Distance to the site's neighbours and change in volume per atom across point defects in crystals that contain titanium

Below are 17 point defects in crystals that contain titanium with their distance to the site's neighbours and change in volume per atom, calculated with LDA using Quantum ESPRESSO 7.5.

| crystal | crystal structure | defect | mean distance to neighbours (Å) | change in volume (%) |
|---|---|---|---|---|
| TiAlWC | P-3m1 | 25% Zn | 2.87 | −0.36 |
| TiNbAl2Ru4 | R-3m | 25% Zn | 2.62 | −0.19 |
| Hf2TiNbO8 | C2/m | 12.5% F | 2.15 | −0.04 |
| ZrTiS4 | P-3m1 | 25% As, +1% biaxial strain in the (0001) plane | 2.60 | 0.08 |
| TiNbCN | P3m1 | W-doped, cell of 36 atoms | 2.12 | 0.09 |
| Li3Ti2Ni2O8 | C2/m | Cu-doped, cell of 30 atoms | 2.05 | 0.64 |
| TiAu4 | I4/m | 25% Ta | 2.83 | 0.65 |
| Ti3Co3Si2Ge | P-62m | 25% As | 2.49 | 0.69 |
| HfTi3O8 | P2/m | 6.25% N | 2.02 | 0.71 |
| TiMoN2 | P-6m2 | 11.1% Nb | 2.17 | 0.72 |
| Ti2TaNi6Pt3 | Pmm2 | 16.7% Cu | 2.63 | 1.06 |
| TiNbPb2O6 | P4/mmm | Ta-doped, cell of 40 atoms | 1.98 | 1.13 |
| TiAl3Mo3 | R3 | Zr-doped, cell of 35 atoms | 2.80 | 1.13 |
| TiB2 | P6/mmm | 12.5% Nb | 2.37 | 1.17 |
| TiAlRu2 | Heusler | Cd-doped, cell of 32 atoms | 2.67 | 1.21 |
| TiO2 | Cmmm | Bi-doped, +3% biaxial strain in the (110) plane, cell of 24 atoms | 2.18 | 2.43 |
| Ti4CN3 | Pmmm | 16.7% Cl | 2.36 | 7.57 |

In this set, the distance to the site's neighbours and the change in volume per atom seem to vary independently of each other.